## Calculated defect formation energy and density of states near the Fermi level for point defects in crystals that contain germanium

We calculated defect formation energy and density of states near the Fermi level for 12 point defects in crystals that contain germanium. All values come from r2SCAN calculations carried out in GPAW 26.7.0.

| crystal | crystal structure | defect | defect formation energy (eV) | DOS within 0.4 eV of the Fermi level (states/eV per atom) |
|---|---|---|---|---|
| GaFe3Ge2 | P6/mmm | B interstitial, cell of 37 atoms | 2.312 | 0.46 |
| W2Mo2Si5Ge3 | Pm | Ge-on-Mo antisite (next to 3 Ge and 7 Si), cell of 24 atoms | 5.883 | 0.29 |
| Si4GeC3 | Amm2 | Si vacancy (next to 3 C), cell of 31 atoms | -0.604 | 0.07 |
| SiGe2C | P-4m2 | C-on-Si antisite, cell of 32 atoms | 0.430 | 0.05 |
| Ge5C | P3m1 | He interstitial, cell of 25 atoms | 0.899 | 0.09 |
| Si9GeC4 | Cm | C-on-Si antisite (site 9 of 9), cell of 42 atoms | 0.762 | 0.08 |
| W3MoSi6Ge2 | Pm | Si vacancy (next to 1 Mo, 5 Si and 4 W), cell of 23 atoms | 2.817 | 0.36 |
| W2MoSi3Ge3 | Cm | Ge vacancy (next to 2 Ge, 2 Mo, 3 Si and 3 W), cell of 26 atoms | 1.831 | 0.33 |
| Ge2PbC3 | P3m1 | Pb-on-Ge antisite (site 2 of 2), cell of 24 atoms | 1.639 | 0.12 |
| Si3Ge | R-3m | Ge vacancy, cell of 31 atoms | 3.511 | 0.46 |
| In2GeTe4 | – | Ge-on-In antisite, sheet, cell of 28 atoms | 0.926 | 0.29 |
| PtGe2 | Pnnm | Pt interstitial, cell of 25 atoms | 0.975 | 0.28 |

The defect formation energy ranges from -0.604 eV for the Si vacancy in Si4GeC3 to 5.883 eV for the Ge-on-Mo antisite in W2Mo2Si5Ge3. There is a general tendency for a higher defect formation energy to go with a higher density of states near the Fermi level. A departure from this pattern is seen for the Ge-on-Mo antisite in W2Mo2Si5Ge3 and the B interstitial in GaFe3Ge2. Their defect formation energies are 5.883 eV and 2.312 eV, so the Ge-on-Mo antisite in W2Mo2Si5Ge3 has the higher defect formation energy, but the densities of states near the Fermi level are 0.29 states/eV per atom and 0.46 states/eV per atom, so the density of states near the Fermi level of the Ge-on-Mo antisite in W2Mo2Si5Ge3 is lower. Among the 3 crystals that contain molybdenum, the defect formation energy averages 3.510 eV. For the remaining crystals, the average is 1.206 eV.

The defect energies are given for neutral defects, with atoms exchanged with the pure elements.